**The Young's modulus, longitudinal speed of sound and Poisson's ratio of crystals of space group R-3m**

Listed here are 6 crystals of space group R-3m with their Young's modulus, longitudinal speed of sound and Poisson's ratio, all calculated with SevenNet-l3i5 using SevenNet 0.13.0.

| crystal | Young's modulus (GPa) | longitudinal speed of sound (km/s) | Poisson's ratio |
|---|---|---|---|
| Sn2SeO3 | 88 | 4.4 | 0.282 |
| In2SbP | 48 | 3.6 | 0.364 |
| GeSnN2 | 158 | 6.4 | 0.376 |
| LiMg2Au | 30 | 3.2 | 0.384 |
| Zr4SiO10 | 149 | 7.3 | 0.394 |
| MgGa3Ni4 | 52 | 4.6 | 0.437 |

The highest Young's modulus in the table belongs to GeSnN2, at 158 GPa, and the lowest to LiMg2Au, at 30 GPa. Where the Young's modulus is higher, the longitudinal speed of sound is generally higher too. The tendency does not hold for Sn2SeO3 and MgGa3Ni4. Here the crystal with the higher Young's modulus, Sn2SeO3 (88 GPa against 52 GPa), has the lower longitudinal speed of sound (4.4 km/s against 4.6 km/s).